We ran PBEsol calculations in CP2K on 9 crystals that contain tellurium, and the table shows the resulting band gaps. Unlike the other columns, the mean atomic mass comes straight from the formula rather than from the calculations.

```
crystal      structure  band gap (eV)  mean atomic mass (u)
WMoTeO9           P3m1           1.20                  45.9
In2TeS            R-3m           0.00                  97.3
NbInTe2O2         P2_1           0.36                  82.5
Cd5TeSe4         I-4m2           0.31                 100.6
LiInTe2          Fd-3m           0.00                  94.2
GaCuTeO           P3m1           0.00                  69.2
Zn3CdTe2SeS       Amm2           0.62                  84.3
TeO3              Pnma           1.18                  43.9
NbTe         NiAs type           0.00                 110.3
```

There is a general tendency for the band gap to be smaller in crystals whose mean atomic mass is higher, with some exceptions. One exception to this is Cd5TeSe4, which has a higher mean atomic mass than GaCuTeO (100.6 u against 69.2 u), yet its band gap of 0.31 eV is larger than the 0.00 eV of GaCuTeO. Averaged over the 4 crystals that contain oxygen, the band gap is 0.68 eV, compared with 0.19 eV for the rest.